The following table gives maximum atomic spin moment and maximum gap near the Fermi level for 12 point defects in crystals that contain oxygen. The values were obtained with PBEsol, as implemented in Quantum ESPRESSO.

```
crystal,crystal structure,defect,max. spin moment of an atom (μB),max. gap near the Fermi level (eV)
TiSiO4,F-43m,12.5% Ta,0.096,4.0
YScO3,R32,"F-doped, cell of 30 atoms",0.101,4.2
SiCO4,P1,"B-doped, cell of 24 atoms",0.159,6.1
HfO2,P2_1/c,25% Y,0.242,4.1
AlGaO3,Cm,8.33% P,0.269,0.8
K3Mo2IO7,P6_3/mmc,"V-doped, cell of 26 atoms",0.315,3.0
KTaO3,cubic perovskite,"Ta vacancy, cell of 34 atoms",0.421,2.7
SiGe3O8,P2,"Ge vacancy (site 2 of 3), cell of 23 atoms",0.431,2.5
SiO2,P1,12.5% N,0.492,4.2
Zr3SiO8,P-43m,"V-doped, cell of 48 atoms",0.730,2.1
TiNiO3,R-3,"In-doped, cell of 40 atoms",1.455,0.4
TiMnO3,R3c,"V-doped, cell of 40 atoms",3.764,0.4
```

Of the crystals in the table, 3 contain titanium. Their mean maximum gap near the Fermi level is 1.6 eV, while the others average 3.3 eV. Crystals with a larger maximum gap near the Fermi level mostly have a smaller maximum atomic spin moment. The tendency fails for SiO2 with 12.5% N and AlGaO3 with 8.33% P. Although SiO2 with 12.5% N has the larger maximum gap near the Fermi level, 4.2 eV against 0.8 eV, its maximum atomic spin moment of 0.492 μB is larger than the 0.269 μB of AlGaO3 with 8.33% P. Another case is B-doped SiCO4, whose maximum gap near the Fermi level (6.1 eV) is larger than that of TiSiO4 with 12.5% Ta (4.0 eV), while its maximum atomic spin moment (0.159 μB) is larger than that of TiSiO4 with 12.5% Ta (0.096 μB).